Calculated densities of states near the Fermi level for crystals that contain tungsten

We calculated densities of states near the Fermi level for 11 crystals that contain tungsten. The runs used RPBE in Quantum ESPRESSO 7.5. Results are in the table. The crystal structures were relaxed beforehand with PBE. Note on the mass column: it is taken from the formula and was not calculated.

| crystal | structure | mean atomic mass (u) | DOS within 0.2 eV of the Fermi level (states/eV per atom) |
|---|---|---|---|
| Al3W2 | Fmmm | 89.7 | 0.48 |
| Mg3W2 | Fmmm | 88.1 | 0.48 |
| VWCO | R3m | 65.7 | 0.48 |
| TaWO4 | Cmmm | 71.5 | 0.51 |
| Ti2WMoSi4 | Pm | 61.0 | 0.55 |
| VWAsC | R3m | 80.4 | 0.61 |
| TaW | CsCl type | 182.4 | 0.74 |
| TaW | Cmmm | 182.4 | 0.77 |
| Co6WMo | P-6m2 | 79.2 | 0.77 |
| TaW | P2/m | 182.4 | 0.78 |
| WSiO4 | F-43m | 46.0 | 0.90 |

A similar density of states near the Fermi level does not mean a similar mean atomic mass. Co6WMo and TaW (P2/m) show 0.77 states/eV per atom and 0.78 states/eV per atom, but 79.2 u and 182.4 u. Knowing the density of states near the Fermi level of a crystal in this table does not help predict its mean atomic mass.